**Maximum atomic spin moment, density of states near the Fermi level and degree of spin polarisation near the Fermi level across crystals that contain manganese**

For 10 crystals that contain manganese we have calculated the maximum atomic spin moment, density of states near the Fermi level and degree of spin polarisation near the Fermi level with PBEsol, using VASP 6.6.1, and the results are collected in the following table.

```
crystal             max. spin moment of an atom (μB)  DOS within 0.2 eV of the Fermi level (states/eV per atom)  degree of spin polarisation (%)
MnNi3 (P-6m2)                                   0.50                                                        1.6                               23
ScMnCo (Imma)                                   0.92                                                        0.9                                7
Mn4Co2SiGe (P-4m2)                              2.68                                                        0.8                               98
MnFePdPt (Pmmm)                                 3.41                                                        1.1                               42
MnNi2Pd2Pt3 (Cmmm)                              3.43                                                        1.4                               21
CaMn2CdBi4 (Pmm2)                               3.58                                                        0.5                                2
Sc2MnSiN4 (P-6m2)                               3.62                                                        0.3                               37
Na2LiMnF6 (Fm-3m)                               3.62                                                        0.4                              100
MnCu2SnS4 (I-4)                                 4.03                                                        0.1                                6
Mn4Te3Se (Pm-3m)                                4.04                                                        0.7                               36
```

Of the crystals in the table, MnNi3 has the highest density of states near the Fermi level, 1.6 states/eV per atom, and MnCu2SnS4 the lowest, 0.1 states/eV per atom. The table suggests that the maximum atomic spin moment generally runs against the density of states near the Fermi level: crystals whose density of states near the Fermi level is higher mostly have a maximum atomic spin moment that is smaller. Looking closely, Mn4Te3Se and Sc2MnSiN4 do not fit the pattern. The density of states near the Fermi level is 0.7 states/eV per atom for Mn4Te3Se and 0.3 states/eV per atom for Sc2MnSiN4, while the maximum atomic spin moment is 4.04 μB for Mn4Te3Se and 3.62 μB for Sc2MnSiN4, so the maximum atomic spin moment of Mn4Te3Se is larger. We see the same kind of departure in MnNi2Pd2Pt3 and ScMnCo. Of the two, MnNi2Pd2Pt3 has the higher density of states near the Fermi level, with 1.4 states/eV per atom against 0.9 states/eV per atom for ScMnCo, and yet the maximum atomic spin moment of MnNi2Pd2Pt3, 3.43 μB, is larger than that of ScMnCo, 0.92 μB. These calculations do not show whether each crystal here can be made, and a few of them exist only on paper.